**Volume per atom, band gap and density of crystals that contain iodine**

The volume per atom, band gap and density of 18 crystals that contain iodine were calculated with PBE. The program was VASP 6.6.1. The results are in the table. The mean atomic mass does not come from the calculations. It is found from the formula alone.

| crystal | mean atomic mass (u) | volume per atom (Å³) | band gap (eV) | density (g/cm³) |
|---|---|---|---|---|
| Pd16SbPI2 (I-4) | 105.5 | 17.168 | 0.000 | 10.20 |
| In4AgAu3I4N4 (C2) | 107.6 | 25.158 | 0.000 | 7.10 |
| NaPb2Se6I (Fm-3m) | 103.8 | 29.780 | 0.000 | 5.79 |
| Cu2HgI4 (P-42m) | 119.3 | 35.040 | 0.277 | 5.65 |
| Cs2GaAuI6 (P4/mmm) | 129.4 | 40.651 | 0.000 | 5.29 |
| TlPbI3 (cubic perovskite) | 158.5 | 51.105 | 1.425 | 5.15 |
| CaZnIN (R3m) | 61.6 | 19.903 | 0.180 | 5.14 |
| ZnTl2I2Cl2 (P2_1) | 114.1 | 37.628 | 3.405 | 5.04 |
| Cs2PtI6 (Fm-3m) | 135.8 | 45.324 | 0.657 | 4.98 |
| Ba2I2O (Ibam) | 108.9 | 37.831 | 3.064 | 4.78 |
| ZnTl2ICl3 (P2_1) | 101.1 | 35.504 | 3.578 | 4.73 |
| Sr2I2O (Cmmm) | 89.0 | 31.795 | 2.530 | 4.65 |
| K2InAuI6 (P4/mmm) | 115.1 | 42.102 | 0.000 | 4.54 |
| Na2BiH2I (Pm) | 64.0 | 25.074 | 0.373 | 4.24 |
| Cs4IBr3 (Im-3m) | 112.3 | 44.775 | 3.981 | 4.16 |
| Cs2LiLaI6 (Fm-3m) | 117.3 | 46.789 | 3.014 | 4.16 |
| CsKINO8 (I-4m2) | 36.7 | 19.548 | 0.000 | 3.12 |
| KCaIBr2 (Pmma) | 73.2 | 40.663 | 3.336 | 2.99 |

As a rule, the volume per atom is larger in the crystals whose mean atomic mass is higher. The rule is not strict. The trend has exceptions. One is In4AgAu3I4N4. Its mean atomic mass is 107.6 u, above the 73.2 u of KCaIBr2. But its volume per atom, 25.158 Å³, is smaller than the 40.663 Å³ of KCaIBr2.